The following table gives density, mean nearest-neighbour distance and band gap for each of 10 crystals of space group I-4m2, as calculated at the PBE level in CP2K.

```
crystal     density (g/cm³)  mean nearest-neighbour distance (Å)  band gap (eV)
GeBiSbS4              5.085                                 2.73           0.00
ZrHfSe4               6.063                                 2.66           0.00
LaSiGe                5.649                                 2.73           0.00
PdPtSi               11.579                                 2.49           0.00
Zr2Ge2SnC             5.234                                 2.43           0.00
AlGa2Sb3              4.862                                 2.70           0.15
Ga5SbAs2P2            4.743                                 2.47           0.18
TiSnS4                3.290                                 2.45           0.33
Si4SnC5               4.185                                 1.93           1.32
Hf2SiGeO8             7.133                                 1.77           4.60
```

If the table is split into the 4 crystals that contain silicon and the remainder, the mean band gap is 1.48 eV in the first group and 0.11 eV in the second. When the crystals are compared pairwise, the one with the larger mean nearest-neighbour distance mostly has the smaller band gap. An exception is found in AlGa2Sb3 and Zr2Ge2SnC. The mean nearest-neighbour distance is 2.70 Å for AlGa2Sb3 and 2.43 Å for Zr2Ge2SnC, so AlGa2Sb3 has the larger mean nearest-neighbour distance, while its band gap, 0.15 eV, is larger than that of Zr2Ge2SnC, 0.00 eV. With PBE, calculated band gaps tend to be smaller than the measured values. These calculations say nothing about whether all of the crystals can be made, and some of them have so far been described only on paper.